# Young's modulus, longitudinal speed of sound, bulk modulus and volume per atom of crystals of space group R3

For 14 crystals of space group R3, Young's modulus, longitudinal speed of sound, bulk modulus and volume per atom were calculated with PET-OMat-S using UPET. The results are tabulated below.

| crystal | Young's modulus (GPa) | longitudinal speed of sound (km/s) | bulk modulus (GPa) | volume per atom (Å³) |
|---|---|---|---|---|
| Ti3Si3N8 | 153.13 | 8.71 | 196 | 11.3 |
| Al2CoNiO6 | 276.93 | 8.40 | 201 | 9.1 |
| AlGa5N6 | 281.72 | 7.68 | 172 | 11.6 |
| Fe4TeS7 | 281.72 | 7.38 | 150 | 14.1 |
| Ti2FeNiO6 | 166.39 | 7.21 | 165 | 10.6 |
| TiCo2SnO6 | 157.04 | 6.39 | 152 | 11.2 |
| Fe4Te3S5 | 214.09 | 6.04 | 128 | 15.8 |
| Al5In4Ni6 | 163.49 | 5.46 | 112 | 15.7 |
| TaWMoAs3 | 270.77 | 5.39 | 184 | 16.8 |
| LaFe2SbO6 | 119.71 | 5.14 | 100 | 12.7 |
| Ga3InS6 | 59.68 | 4.92 | 76 | 19.8 |
| Ca3SiGe5 | 83.31 | 4.88 | 52 | 23.3 |
| Al2In7Ni6 | 126.83 | 4.62 | 100 | 17.3 |
| LuFeBi2O6 | 111.18 | 4.17 | 96 | 14.1 |

Al2CoNiO6 has the highest bulk modulus in the table, 201 GPa. The lowest bulk modulus, 52 GPa, belongs to Ca3SiGe5. A higher longitudinal speed of sound generally goes with a higher bulk modulus in this set.

One exception is Fe4TeS7 compared with TaWMoAs3: its longitudinal speed of sound is higher (7.38 km/s against 5.39 km/s), but its bulk modulus is lower (150 GPa against 184 GPa). The tendency also fails for Ga3InS6 and Al2In7Ni6. With longitudinal speed of sound values of 4.92 km/s and 4.62 km/s, Ga3InS6 has the higher longitudinal speed of sound, yet its bulk modulus, 76 GPa, is lower than that of Al2In7Ni6, 100 GPa. Some of these crystals exist only on paper, and calculations of this kind cannot show which of them can be made.